## Results for point defects in crystals that contain nickel: maximum atomic spin moment and density of states near the Fermi level

The table lists the maximum atomic spin moment and density of states near the Fermi level of 10 point defects in crystals that contain nickel, which we calculate with LDA in SIESTA. We take the crystal structures as relaxed with r2SCAN and do not relax them again.

| crystal | crystal structure | defect | max. spin moment of an atom (μB) | DOS within 0.4 eV of the Fermi level (states/eV per atom) |
|---|---|---|---|---|
| Al2NiO4 | spinel | Sn-doped, cell of 56 atoms | 1.5 | 0.5 |
| Al4CoNi3 | Pmmm | 16.7% Ag | 0.0 | 0.5 |
| InNi | CsCl type | 25% Co | 0.8 | 0.6 |
| CoNi | R-3m | Co-on-Ni antisite, cell of 32 atoms | 1.6 | 1.3 |
| NiCu9 | P-6m2 | 11.1% Ag | 0.1 | 0.5 |
| CoNiB | Ima2 | 25% Mn | 2.5 | 0.9 |
| Al3NiPt | P3m1 | Mn-doped, cell of 30 atoms | 2.5 | 0.3 |
| MnFe2Ni9 | Cmmm | 5.56% Ag | 3.3 | 0.9 |
| Ni3Pt | Cu3Au type | Au-doped, cell of 32 atoms | 0.6 | 1.6 |
| Fe3Ni5Pt4 | Pmmm | 25% Zn | 3.0 | 1.0 |

Comparing the maximum atomic spin moment with the density of states near the Fermi level, we see no consistent pattern. The mean density of states near the Fermi level is 0.4 states/eV per atom among the 3 crystals that contain aluminium and 1.0 states/eV per atom among the others. The density of states near the Fermi level spans from 0.3 states/eV per atom for Mn-doped Al3NiPt to 1.6 states/eV per atom for Au-doped Ni3Pt.